# The calculated outward shift of the neighbours and maximum shift of a host atom of a set of point defects in crystals that contain nitrogen

The table brings together 16 point defects in crystals that contain nitrogen and their outward shift of the neighbours and maximum shift of a host atom, every figure the result of a calculation with PBEsol, run in the unnamed plane-wave code.

| crystal | crystal structure | defect | mean outward shift of neighbours (Å) | max. shift of a host atom (Å) |
|---|---|---|---|---|
| Ta4Nb4CN3 | P3m1 | N vacancy (site 2 of 3), cell of 47 atoms | 0.01 | 0.025 |
| ScHf6N8 | Fm-3m | Sc-on-Hf antisite, cell of 30 atoms | 0.02 | 0.029 |
| Zr2Hf3N5 | R-3m | Hf-on-Zr antisite, cell of 30 atoms | −0.03 | 0.032 |
| Zr5HfN6 | P2/m | N vacancy (site 2 of 4), cell of 23 atoms | 0.05 | 0.050 |
| Zr2Ti3N5 | R-3m | Zr vacancy, cell of 39 atoms | 0.05 | 0.082 |
| ScAlN2 | C2/m | Al-on-Sc antisite (site 1 of 2), cell of 24 atoms | −0.07 | 0.085 |
| AlIn3N4 | P3m1 | N vacancy (site 3 of 4), cell of 31 atoms | −0.08 | 0.104 |
| ZrHfN2 | Pm | Hf vacancy (site 3 of 3), cell of 23 atoms | 0.11 | 0.112 |
| ZrTiN2 | P4/mmm | N vacancy (next to 2 Ti and 4 Zr), cell of 31 atoms | 0.06 | 0.114 |
| HfTi2NbN4 | C2/m | N vacancy (next to 2 Hf, 1 Nb and 3 Ti), cell of 31 atoms | 0.07 | 0.131 |
| Al2GaN3 | P3m1 | Al vacancy (site 4 of 4), cell of 47 atoms | 0.21 | 0.249 |
| Sc3InN4 | I4/mmm | N vacancy (next to 1 In and 5 Sc), cell of 39 atoms | 0.05 | 0.331 |
| Al2In2P3N | P3m1 | In vacancy (next to 3 N and 1 P), cell of 31 atoms | 0.22 | 0.385 |
| Ge2SnN4 | P2_1/m | Ge vacancy (site 1 of 2), cell of 27 atoms | 0.11 | 0.520 |
| In2AsN | R3m | In vacancy (3-fold site), cell of 51 atoms | 0.55 | 0.554 |
| Ca2AuN | P2_1/m | Ca vacancy (15-fold site), cell of 31 atoms | 0.30 | 1.041 |

For outward shift of the neighbours, the In vacancy in In2AsN sits at the upper end of the table with 0.55 Å and the N vacancy in AlIn3N4 at the lower end with −0.08 Å. The outward shift of the neighbours and the maximum shift of a host atom move together for most of these crystals, a larger outward shift of the neighbours generally coming with a larger maximum shift of a host atom. One pair that breaks the pattern is the Sc-on-Hf antisite in ScHf6N8 and the N vacancy in AlIn3N4. Although the Sc-on-Hf antisite in ScHf6N8 has a larger outward shift of the neighbours (0.02 Å, compared with −0.08 Å for the N vacancy in AlIn3N4), its maximum shift of a host atom is smaller (0.029 Å, compared with 0.104 Å).